The following table covers 7 crystals with the rock-salt structure and gives their electronic permittivity and band gap as calculated with LDA in Quantum ESPRESSO. These calculations use structures previously relaxed with PBEsol. The calculations do not produce the mean atomic mass. The formula determines it.

<table>
<tr><th>crystal</th><th>mean atomic mass (u)</th><th>electronic relative permittivity</th><th>band gap (eV)</th></tr>
<tr><td>LiF</td><td>13</td><td>2.09</td><td>9.033</td></tr>
<tr><td>LiH</td><td>4</td><td>4.87</td><td>2.587</td></tr>
<tr><td>KH</td><td>20</td><td>2.92</td><td>3.063</td></tr>
<tr><td>SrS</td><td>60</td><td>4.90</td><td>2.224</td></tr>
<tr><td>CsH</td><td>67</td><td>3.39</td><td>1.881</td></tr>
<tr><td>RbH</td><td>43</td><td>3.05</td><td>2.487</td></tr>
<tr><td>MgO</td><td>20</td><td>3.22</td><td>4.696</td></tr>
</table>

In general, where the mean atomic mass is higher, the band gap is smaller. The trend fails for MgO against LiH: MgO leads in mean atomic mass (20 u against 4 u), but its band gap is larger (4.696 eV against 2.587 eV). Averaged over the 4 crystals that contain hydrogen, the band gap is 2.505 eV. The other crystals average 5.318 eV. Replacing one element by the next in its group lowers the band gap each time: KH 3.063 eV, RbH 2.487 eV, CsH 1.881 eV. The band gap ranges from 1.881 eV for CsH up to 9.033 eV for LiF.